Below are the longitudinal speed of sound, lattice parameter c and bulk modulus of 7 crystals of space group P422, all calculated with SevenNet-l3i5 in SevenNet 0.13.0.

| crystal | longitudinal speed of sound (km/s) | c (Å) | bulk modulus (GPa) |
|---|---|---|---|
| ZrMoSe8 | 3.118 | 6.63 | 32.43 |
| Cr8B3C | 8.154 | 4.38 | 287.24 |
| Hf8AlGa3 | 3.866 | 5.28 | 120.87 |
| Cr8BC3 | 8.263 | 4.52 | 297.02 |
| TaNbS8 | 4.519 | 6.25 | 54.86 |
| Hf8Al3Ga | 3.836 | 5.25 | 112.89 |
| ZrMoS8 | 4.788 | 6.36 | 51.38 |

Of all the crystals here, Cr8BC3 has the highest bulk modulus (297.02 GPa) and ZrMoSe8 the lowest (32.43 GPa). On the whole, the bulk modulus falls as the lattice parameter c rises in this table. Hf8AlGa3 doesn't follow this. Its lattice parameter c is larger than that of Hf8Al3Ga (5.28 Å against 5.25 Å), yet its bulk modulus, 120.87 GPa, is higher than the 112.89 GPa of Hf8Al3Ga.